**Mean nearest-neighbour distance and longitudinal speed of sound for a set of crystals that contain zirconium**

For 11 crystals that contain zirconium, the mean nearest-neighbour distance and longitudinal speed of sound given here were calculated with PET-OMat-S, using UPET 0.3.1.

| crystal | structure | mean nearest-neighbour distance (Å) | longitudinal speed of sound (km/s) |
|---|---|---|---|
| Zr4NiPd3Sn4 | P-43m | 2.71 | 4.95 |
| ZrNi2IrSi4 | Pm | 2.38 | 5.57 |
| ZrNiSi2 | P4/mmm | 2.72 | 5.88 |
| ZrTaN2 | P-6m2 | 2.25 | 6.76 |
| ZrCo6Si4Ge2 | P3m1 | 2.38 | 6.88 |
| Zr6HfRuN8 | P2/m | 2.24 | 7.05 |
| ZrHf5N6 | P-3m1 | 2.26 | 5.84 |
| ZrVC2 | C2/m | 2.18 | 8.24 |
| ZrW | Cmmm | 2.88 | 3.92 |
| Zr3CrMo4N8 | P3m1 | 2.19 | 7.57 |
| ZrTiCu | P4/nmm | 2.73 | 4.83 |

Taken as a whole, the table shows a tendency for the longitudinal speed of sound to be lower in crystals whose mean nearest-neighbour distance is larger. For ZrNiSi2 (mean nearest-neighbour distance 2.72 Å, longitudinal speed of sound 5.88 km/s) and ZrNi2IrSi4 (mean nearest-neighbour distance 2.38 Å, longitudinal speed of sound 5.57 km/s), the tendency fails: the larger mean nearest-neighbour distance belongs to ZrNiSi2, yet its longitudinal speed of sound is higher. Of all entries, ZrVC2 has the smallest mean nearest-neighbour distance at 2.18 Å, and ZrW the largest at 2.88 Å.